For this report I calculated the band gaps of 17 crystals that contain oxygen with HSEsol, using VASP 6.6.1, and the results are collected in the table. For the geometry of each crystal I used structures relaxed earlier with r2SCAN. Unlike the other columns, the mean atomic mass comes from the formula and not from the calculations.

<table>
<tr><th>crystal</th><th>band gap (eV)</th><th>mean atomic mass (u)</th></tr>
<tr><td>ZrCrO3 (Pnma)</td><td>2.02</td><td>38.2</td></tr>
<tr><td>Ti4Pb2O9F2 (C2/m)</td><td>3.65</td><td>46.3</td></tr>
<tr><td>Y2TiAlO6 (P4/mmm)</td><td>0.00</td><td>34.9</td></tr>
<tr><td>Hf2N2O (C2/c)</td><td>3.14</td><td>80.2</td></tr>
<tr><td>Mg3ZnCd4O8 (P1)</td><td>2.12</td><td>44.7</td></tr>
<tr><td>HfTi3O8 (Immm)</td><td>3.43</td><td>37.5</td></tr>
<tr><td>Sc2Si2O7 (Fd-3m)</td><td>5.60</td><td>23.5</td></tr>
<tr><td>Ca3SiO (Imma)</td><td>0.56</td><td>32.9</td></tr>
<tr><td>HfSiO4 (Imm2)</td><td>6.43</td><td>45.1</td></tr>
<tr><td>ZnO (rock salt)</td><td>2.61</td><td>40.7</td></tr>
<tr><td>LiHfTiBiO6 (F-43m)</td><td>2.37</td><td>53.8</td></tr>
<tr><td>ScNbO4 (P2/c)</td><td>5.01</td><td>33.6</td></tr>
<tr><td>TaAlO4 (Cmmm)</td><td>3.31</td><td>45.3</td></tr>
<tr><td>MgCd2O3 (Cm)</td><td>1.76</td><td>49.5</td></tr>
<tr><td>Ba3SrCa2O6 (P-62m)</td><td>4.02</td><td>56.3</td></tr>
<tr><td>W2SiGeO8 (C2/m)</td><td>0.00</td><td>49.7</td></tr>
<tr><td>HfSiO4 (P-6m2)</td><td>6.38</td><td>45.1</td></tr>
</table>

I also checked whether the mean atomic mass depends on the band gap, but the values in the table show no clear link.

These results do not show that each crystal can be made. Some of them exist only on paper.